**Crystals that contain scandium: calculated band gaps**

For 12 crystals that contain scandium, the band gaps given below were calculated with r2SCAN using Quantum ESPRESSO. Each crystal structure had been relaxed with PBEsol beforehand. The mean atomic mass is not a result of the calculations. It follows from the formula.

| crystal | structure | band gap (eV) | mean atomic mass (u) |
|---|---|---|---|
| LaSc2AlO6 | R3 | 5.1 | 35.18 |
| ScNbO4 | P2/c | 4.1 | 33.64 |
| Sc2ZnO4 | spinel | 3.7 | 31.33 |
| ScAlN2 | P3m1 | 3.7 | 24.99 |
| Ba3Sc2S6 | I4/mmm | 1.4 | 63.11 |
| ScFeO3 | P4mm | 1.2 | 29.76 |
| ScN | NiAs type | 0.4 | 29.48 |
| ScN | WC type | 0.2 | 29.48 |
| ScVSi2 | Pmc2_1 | 0.0 | 38.02 |
| ScVMnCo | P4mm | 0.0 | 52.44 |
| ScTaNb2Mn2 | Imm2 | 0.0 | 86.93 |
| Sc2CO | P-6m2 | 0.0 | 29.48 |

Sorting the crystals by mean atomic mass gives no clear pattern in their band gap. The 5 crystals that contain oxygen have a mean band gap of 2.8 eV, the others one of 0.8 eV.